I used GPAW with local orbitals with PBEsol to calculate the density of states near the Fermi level and surface energy of 12 films that contain silicon. The table collects the results.

```
crystal         crystal structure    film  DOS within 0.2 eV of the Fermi level (states/eV per atom)  surface energy (J/m²)
SiP2(001)                    Pa-3   8.5 Å                                                        0.1                    0.8
Si2Ge3C(11-20)               P3m1   5.6 Å                                                        0.2                    0.8
Pt2SiGe(100)                 Pmma   9.8 Å                                                        0.2                    0.8
Si3GeC2(11-20)               P3m1   9.8 Å                                                        0.1                    0.9
ZrPtSi2(100)               Pmn2_1   8.1 Å                                                        0.4                    1.4
CoSi2(110)                 P4/mmm   9.5 Å                                                        0.5                    1.5
PtSi(001)                    Pnma  11.9 Å                                                        0.3                    1.8
Ti2SiGe(010)                 C2/m   5.5 Å                                                        0.9                    1.8
Rh3Si2(0001)                P-3m1  15.1 Å                                                        0.4                    2.0
NbSiAs(100)                P4/nmm   6.9 Å                                                        0.6                    2.1
MnCo2Si(110)              Heusler   3.9 Å                                                        0.9                    2.7
CoRuSi2(100)                 P2_1   9.1 Å                                                        0.5                    2.8
```

The 3 crystals that contain cobalt have a mean surface energy of 2.3 J/m², the others one of 1.4 J/m². Crystals with a higher surface energy mostly have a higher density of states near the Fermi level as well. One deviation concerns CoRuSi2(100) and Ti2SiGe(010): with 2.8 J/m² against 1.8 J/m², CoRuSi2(100) has the higher surface energy, yet its density of states near the Fermi level, 0.5 states/eV per atom, is lower than the 0.9 states/eV per atom of Ti2SiGe(010). The same break occurs between Si3GeC2(11-20) and Si2Ge3C(11-20), too. In my data Si3GeC2(11-20) has a surface energy of 0.9 J/m² and Si2Ge3C(11-20) one of 0.8 J/m², so the surface energy of Si3GeC2(11-20) is higher. Even so, the density of states near the Fermi level of Si3GeC2(11-20) comes out at 0.1 states/eV per atom, which is lower than the 0.2 states/eV per atom of Si2Ge3C(11-20).